We calculated the minimum direct gaps of 14 crystals of space group Amm2 that contain oxygen. The method was SCAN, and the program was VASP. The results are in the table. A prior relaxation with PBEsol supplied the crystal structures. The mean atomic mass in the table followed directly from each formula.

| crystal | mean atomic mass (u) | minimum direct gap (eV) |
|---|---|---|
| Ba2TaBiO6 | 76 | 0.88 |
| VPb2BiO6 | 77 | 1.42 |
| HfTiPb2O6 | 74 | 2.65 |
| Mg2CrSO8 | 22 | 2.82 |
| Mg2CrSeO8 | 26 | 2.84 |
| Mg2CrWO8 | 34 | 2.84 |
| Li4TeSeO8 | 26 | 3.03 |
| ZrHf2Pb3O9 | 81 | 3.20 |
| BaCaTi2O6 | 37 | 3.21 |
| Zr2HfTiO8 | 45 | 3.26 |
| Zr2HfSnO8 | 51 | 3.49 |
| Sr2ZrHfO6 | 54 | 4.43 |
| SrHfO3 | 63 | 4.61 |
| ZrHf3O8 | 63 | 5.02 |

ZrHf3O8 had the largest minimum direct gap in the table, 5.02 eV. Ba2TaBiO6 had the smallest, 0.88 eV. Knowing the minimum direct gap did not help to predict the mean atomic mass here. The two were not clearly related. The 7 crystals that contain hafnium had a mean minimum direct gap of 3.81 eV. The others averaged 2.43 eV. A similar minimum direct gap did not mean a similar mean atomic mass. ZrHf2Pb3O9 and Zr2HfTiO8 had minimum direct gap values of 3.20 eV and 3.26 eV, but mean atomic mass values of 81 u and 45 u.